# Crystals that contain copper: calculated Poisson's ratio, Young's modulus, formation energy and bulk modulus

The following table gives calculated Poisson's ratio, Young's modulus, formation energy and bulk modulus for 10 crystals that contain copper. The calculations used r2SCAN and were carried out in the unnamed code.

| crystal | Poisson's ratio | Young's modulus (GPa) | formation energy (eV/atom) | bulk modulus (GPa) |
|---|---|---|---|---|
| NbCu2Ir (P4/mmm) | 0.393 | 133.80 | -0.0491 | 208 |
| NiCu (P4/mmm) | 0.343 | 186.62 | 0.0833 | 198 |
| Al4Co2CuRu (I4/mmm) | 0.250 | 280.07 | -0.5309 | 187 |
| Al2InCuO4 (P-6m2) | 0.274 | 238.87 | -2.3385 | 176 |
| Ni2CuSn3 (R-3c) | 0.314 | 128.01 | -0.1370 | 115 |
| CuSnPF (P4/mmm) | 0.282 | 100.96 | -0.7228 | 77 |
| InCuSeS (Pm) | 0.334 | 67.08 | -0.6028 | 67 |
| Y4In3Cu (Im-3m) | 0.290 | 82.69 | -0.4975 | 66 |
| Cu2HgGeTeSeS2 (Cm) | 0.331 | 64.32 | -0.2805 | 63 |
| CdCu2SiTe4 (Aem2) | 0.330 | 50.18 | -0.1515 | 49 |

In most rows, a higher Poisson's ratio is paired with a higher formation energy. Treat this as a tendency, not a rule. When InCuSeS and Ni2CuSn3 are compared, the tendency is reversed: InCuSeS has the higher Poisson's ratio, 0.334 against 0.314, yet its formation energy is lower, -0.6028 eV/atom against -0.1370 eV/atom.

CuSnPF and Al4Co2CuRu form a further exception. CuSnPF has 0.282 for its Poisson's ratio and Al4Co2CuRu has 0.250, so the Poisson's ratio of CuSnPF is higher. Even so, CuSnPF has a formation energy of -0.7228 eV/atom, which is lower than the -0.5309 eV/atom of Al4Co2CuRu. Of the crystals listed, NbCu2Ir has the highest Poisson's ratio (0.393) and Al4Co2CuRu has the lowest Poisson's ratio (0.250).

The calculations cover structures regardless of whether they can be made. Some of these crystals exist only on paper.